None of the numbers below were measured. The minimum direct gap, ionisation energy and electron affinity of these 12 films with (100) faces were calculated with HSE03 in VASP 6.6.1. For the geometry, an earlier relaxation with PBEsol was used.

```
crystal	crystal structure	film	minimum direct gap (eV)	ionisation energy (eV)	electron affinity (eV)
KC(100)	Immm	9.3 Å	3.695	4.5	0.9
Te2Se(100)	C2	10.8 Å	0.939	5.0	4.1
PbTe(100)	NiAs type	4.5 Å	1.437	5.0	3.7
AlGaInBiSb4(100)	I-4	6.4 Å	0.996	5.0	4.1
GaIn2As3(100)	I-4m2	8.4 Å	1.385	5.1	3.8
Al2GaSb2As(100)	Imm2	8.5 Å	1.508	5.3	3.9
Hg3Te2Se(100)	I-4m2	4.5 Å	1.559	5.4	3.8
Al6SbAs2P3(100)	C2	6.0 Å	0.468	5.5	5.1
GaInSe2(100)	Pmn2_1	7.9 Å	1.465	5.7	4.4
Zn3CdHgSe5(100)	Imm2	8.2 Å	1.914	5.9	3.9
HfTiO4(100)	I-4m2	7.8 Å	4.662	7.7	3.4
ZrTiO4(100)	I-4m2	3.9 Å	5.297	8.1	3.1
```

Look down the table and a trend appears: crystals whose electron affinity is larger usually have a minimum direct gap that is smaller. Zn3CdHgSe5(100) and PbTe(100) go against this trend. Zn3CdHgSe5(100) has the larger electron affinity (3.9 eV against 3.7 eV), yet its minimum direct gap is larger, at 1.914 eV against 1.437 eV. Averaged over the 3 crystals that contain antimony, the electron affinity is 4.4 eV. Averaged over all the others, it is 3.5 eV. No crystal in the table exceeds the electron affinity of Al6SbAs2P3(100), at 5.1 eV, and none falls below that of KC(100), at 0.9 eV.